For 11 films with (11-20) faces I computed the band gap, mean nearest-neighbour distance and surface energy with PW91. The calculations were carried out in SIESTA 5.4.2, and the table summarizes the results.

| crystal | crystal structure | film | band gap (eV) | mean nearest-neighbour distance (Å) | surface energy (J/m²) |
|---|---|---|---|---|---|
| MgTe(11-20) | wurtzite | 6.8 Å | 2.750 | 2.78 | 0.339 |
| CdHgTeSe(11-20) | R3m | 4.6 Å | 1.810 | 2.68 | 0.212 |
| CuCl(11-20) | wurtzite | 7.7 Å | 1.648 | 2.30 | 0.070 |
| Cd2SeS(11-20) | R-3m | 4.0 Å | 1.183 | 2.55 | 0.402 |
| Al2PN(11-20) | R3m | 8.6 Å | 0.792 | 2.01 | 0.532 |
| MgZnO2(11-20) | R-3m | 4.5 Å | 0.199 | 2.04 | 2.120 |
| CoCu(11-20) | WC type | 7.4 Å | 0.000 | 2.39 | 2.292 |
| Zr2CN(11-20) | R-3m | 8.2 Å | 0.000 | 2.22 | 3.020 |
| Ti4PdSi(11-20) | P-6m2 | 4.5 Å | 0.000 | 2.61 | 1.902 |
| SiGe2Pb3(11-20) | P3m1 | 9.0 Å | 0.000 | 2.77 | 0.549 |
| Sb(11-20) | R-3m | 8.8 Å | 0.000 | 2.91 | 0.373 |

Crystals with a higher surface energy tend to have a smaller band gap, although the trend is not strict. This does not hold for MgZnO2(11-20) and Sb(11-20). Although MgZnO2(11-20) has the higher surface energy (2.120 J/m² against 0.373 J/m²), its band gap (0.199 eV) is larger than that of Sb(11-20) (0.000 eV). A further exception is found for MgTe(11-20) and CuCl(11-20): MgTe(11-20) has the higher surface energy (0.339 J/m² against 0.070 J/m²), yet its band gap of 2.750 eV is larger than the 1.648 eV of CuCl(11-20).